Listed below are the elastic constant C44, Young's modulus and elastic constant C13 of 12 crystals of space group I-42m. All values were calculated with PET-OMAD-S using UPET 0.3.1.

\begin{tabular}{lrrr}
\hline
crystal & C44 (GPa) & Young's modulus (GPa) & C13 (GPa) \\
\hline
VCu3S4 & 22.36 & 54 & 84.34 \\
NbCu3Se4 & 17.47 & 41 & 67.68 \\
GaInCu2S4 & 39.45 & 74 & 66.80 \\
AlGa2InP4 & 50.13 & 98 & 58.95 \\
SrCu2SiS4 & 24.91 & 57 & 54.16 \\
BeAg2SnSe4 & 24.86 & 48 & 51.06 \\
AlAgHg2Se4 & 22.45 & 44 & 47.65 \\
In4As3P & 36.25 & 69 & 43.91 \\
In4BiP3 & 33.29 & 65 & 41.93 \\
Al4Sb3As & 39.52 & 77 & 40.54 \\
LiZn2InSe4 & 26.68 & 53 & 38.27 \\
K2HgSnTe4 & 4.61 & 23 & 6.25 \\
\hline
\end{tabular}

A tendency is seen for the elastic constant C44 to be higher in crystals whose Young's modulus is higher. An exception is VCu3S4: its Young's modulus is higher than that of BeAg2SnSe4 (54 GPa against 48 GPa), yet its elastic constant C44 is lower (22.36 GPa against 24.86 GPa). Crystals that contain phosphorus, 3 in number, have a mean Young's modulus of 77 GPa. For the others the mean is 52 GPa. Some of these crystals are hypothetical, and calculations of this kind do not show whether all of them can be made.